The table lists the transverse speed of sound and band gap of 6 crystals of space group Pm that contain chlorine. All values were calculated with PBEsol in the unnamed plane-wave code. PBEsol usually gives band gaps that are smaller than measured values.

\begin{tabular}{lrr}
\hline
crystal & transverse speed of sound (km/s) & band gap (eV) \\
\hline
Cs2Ag4IBrCl4 & 0.93 & 2.084 \\
ScBr2Cl & 1.44 & 2.280 \\
LaScBr4Cl2 & 1.45 & 2.303 \\
La2Br5Cl & 1.82 & 3.185 \\
LaBr2Cl & 1.88 & 3.276 \\
La2BrCl5 & 2.09 & 3.649 \\
\hline
\end{tabular}

Sorted by band gap, the crystals are in exactly the same order as sorted by transverse speed of sound. There are no exceptions. La2BrCl5 has the largest band gap in the table, 3.649 eV. Cs2Ag4IBrCl4 has the smallest band gap, 2.084 eV.